## Table of densities of states near the Fermi level for crystals that contain nitrogen

Calculations with r2SCAN+rVV10 in VASP gave the densities of states near the Fermi level of 11 crystals that contain nitrogen, which are collected in the table below. Before these calculations, the structures had been relaxed using PBE+D3(BJ). The column of mean atomic mass followed from the formula alone and was not part of the calculated results.

| crystal | structure | mean atomic mass (u) | DOS within 0.2 eV of the Fermi level (states/eV per atom) |
|---|---|---|---|
| AlB3PN3 | P3m1 | 17 | 0.09 |
| ScB3N4 | Pmm2 | 17 | 0.09 |
| InB3N4 | Pmm2 | 25 | 0.11 |
| AlB3P2N2 | P3m1 | 19 | 0.15 |
| ScB3N4 | Imm2 | 17 | 0.15 |
| InB3SbN3 | Pmm2 | 39 | 0.16 |
| NbWBr2N2 | Cm | 77 | 0.26 |
| NbWI2N2 | Cm | 93 | 0.27 |
| MoN | I4/mmm | 55 | 0.47 |
| NbMoI2N2 | P-6m2 | 78 | 0.64 |
| NbMoBr2N2 | P-6m2 | 63 | 0.78 |

The mean atomic mass and the density of states near the Fermi level generally rose together: a higher mean atomic mass mostly went with a higher density of states near the Fermi level. One exception was NbWI2N2, whose mean atomic mass of 93 u was higher than the 63 u of NbMoBr2N2, while its density of states near the Fermi level, 0.27 states/eV per atom, was lower than that of NbMoBr2N2, 0.78 states/eV per atom.